Below are 11 crystals that contain oxygen. For each, the table gives density and effective hole mass as calculated with PBEsol in SIESTA.

```
crystal,density (g/cm³),hole mass (mₑ)
SiSn3O8 (P3m1),2.7,2.85
MgZnGe2O6 (R3),5.5,2.38
Nb2MoO8 (Cmm2),4.4,2.27
LuGa2InO6 (P-3m1),7.3,2.21
AlInO3 (R-3c),6.3,1.87
VGaO4 (Cmmm),5.1,1.80
HfSi2GeO8 (P2/m),6.4,1.50
TiO2 (Pbcn),4.3,1.49
BaSrZr2O6 (Fm-3m),5.8,1.19
Li4S3O (P3m1),2.1,1.00
ZrSnPb2O6 (Pmm2),8.4,0.64
```

SiSn3O8 has the largest effective hole mass in the table, 2.85 mₑ. ZrSnPb2O6 has the smallest effective hole mass, 0.64 mₑ. There is no clear link between density and effective hole mass here.